Listed here are 12 crystals that contain iridium together with their density and volume per atom. The values were computed with PET-OMAD-S in UPET. The mean atomic mass in the table is not a result of the calculations. It follows directly from the chemical formula.

```json
[
  {"crystal": "La2AuIrSi2 (Imm2)", "density (g/cm³)": 9.09, "volume per atom (Å³)": 22.0, "mean atomic mass (u)": 121},
  {"crystal": "Al2Ir (antifluorite)", "density (g/cm³)": 8.14, "volume per atom (Å³)": 16.7, "mean atomic mass (u)": 82},
  {"crystal": "CuIr2S4 (spinel)", "density (g/cm³)": 8.18, "volume per atom (Å³)": 16.7, "mean atomic mass (u)": 82},
  {"crystal": "Al3Ir (R-3m)", "density (g/cm³)": 7.46, "volume per atom (Å³)": 15.2, "mean atomic mass (u)": 68},
  {"crystal": "Li2InIr (F-43m)", "density (g/cm³)": 8.80, "volume per atom (Å³)": 15.1, "mean atomic mass (u)": 80},
  {"crystal": "Ti5Ir6Mo (Pm)", "density (g/cm³)": 14.08, "volume per atom (Å³)": 14.6, "mean atomic mass (u)": 124},
  {"crystal": "PtIrSi2 (P2_1/m)", "density (g/cm³)": 12.70, "volume per atom (Å³)": 14.5, "mean atomic mass (u)": 111},
  {"crystal": "NiIrSi4 (P4/mmm)", "density (g/cm³)": 7.13, "volume per atom (Å³)": 14.1, "mean atomic mass (u)": 61},
  {"crystal": "TiIrSi2 (P2_1/m)", "density (g/cm³)": 8.83, "volume per atom (Å³)": 13.9, "mean atomic mass (u)": 74},
  {"crystal": "Ga2CuIr (P4/mmm)", "density (g/cm³)": 12.16, "volume per atom (Å³)": 13.5, "mean atomic mass (u)": 99},
  {"crystal": "KIr4O8 (I4/m)", "density (g/cm³)": 9.93, "volume per atom (Å³)": 12.0, "mean atomic mass (u)": 72},
  {"crystal": "Ir2B3 (C2/m)", "density (g/cm³)": 14.05, "volume per atom (Å³)": 9.9, "mean atomic mass (u)": 83}
]
```

A higher density mostly goes together with a higher mean atomic mass in this table. An exception is found in KIr4O8 and Al2Ir: the density of KIr4O8 is higher (9.93 g/cm³ against 8.14 g/cm³), but its mean atomic mass of 72 u is lower than the 82 u of Al2Ir. Although the atoms of Al2Ir are heavier on average than those of KIr4O8, Al2Ir has the lower density. This follows from its volume per atom, 16.7 Å³, compared with 12.0 Å³ for KIr4O8. Density is mean atomic mass over volume per atom, and here the difference in volume is the larger effect. Ir2B3 and La2AuIrSi2 form a further pair that does not follow the tendency. For Ir2B3 the density is 14.05 g/cm³ and for La2AuIrSi2 it is 9.09 g/cm³, so the density of Ir2B3 is higher. The mean atomic mass of Ir2B3, 83 u, is still lower than that of La2AuIrSi2, 121 u. The volume per atom accounts for the density of La2AuIrSi2 falling below that of Ir2B3 despite its heavier atoms: 22.0 Å³ for La2AuIrSi2, against 9.9 Å³. As density equals mean atomic mass divided by volume per atom, the extra room more than offsets the additional mass. Among these crystals the density is highest for Ti5Ir6Mo (14.08 g/cm³) and lowest for NiIrSi4 (7.13 g/cm³). The density of Ti5Ir6Mo is 14.08 g/cm³ and that of Ir2B3 is 14.05 g/cm³, almost equal. Their mean atomic mass, however, differs clearly: 124 u against 83 u.